For 7 films with (110) faces I calculated the density of states near the Fermi level, net spin moment per atom and surface energy with PBE, using VASP 6.6.1, and collected the results below.

<table>
<tr><th>crystal</th><th>crystal structure</th><th>film</th><th>DOS within 0.2 eV of the Fermi level (states/eV per atom)</th><th>net moment per atom (μB)</th><th>surface energy (J/m²)</th></tr>
<tr><td>NiPd(110)</td><td>P4/mmm</td><td>5.8 Å</td><td>1.685</td><td>0.58</td><td>1.700</td></tr>
<tr><td>VCo2Sn(110)</td><td>Heusler</td><td>6.4 Å</td><td>1.245</td><td>0.35</td><td>1.589</td></tr>
<tr><td>Fe(110)</td><td>bcc</td><td>8.0 Å</td><td>1.146</td><td>2.46</td><td>2.465</td></tr>
<tr><td>Fe3Ni2(110)</td><td>I4/mmm</td><td>7.1 Å</td><td>1.055</td><td>1.92</td><td>2.352</td></tr>
<tr><td>FeCo3B2(110)</td><td>Fmm2</td><td>5.5 Å</td><td>0.923</td><td>0.95</td><td>2.572</td></tr>
<tr><td>FeCo2Si(110)</td><td>Heusler</td><td>4.0 Å</td><td>0.825</td><td>1.26</td><td>1.970</td></tr>
<tr><td>ScTaCo2(110)</td><td>P4/mmm</td><td>8.7 Å</td><td>0.694</td><td>0.15</td><td>1.649</td></tr>
</table>

The surface energy runs from 1.589 J/m² for VCo2Sn(110) up to 2.572 J/m² for FeCo3B2(110). Surface energy and net spin moment per atom tend to move together here. The crystals with a higher surface energy mostly show a larger net spin moment per atom.

This does not hold for FeCo3B2(110) and Fe3Ni2(110), though: the surface energy of FeCo3B2(110) is higher (2.572 J/m² compared with 2.352 J/m²), yet its net spin moment per atom is smaller than that of Fe3Ni2(110) (0.95 μB compared with 1.92 μB). Averaged over the 4 crystals that contain iron, the surface energy is 2.340 J/m². For the rest it is 1.646 J/m².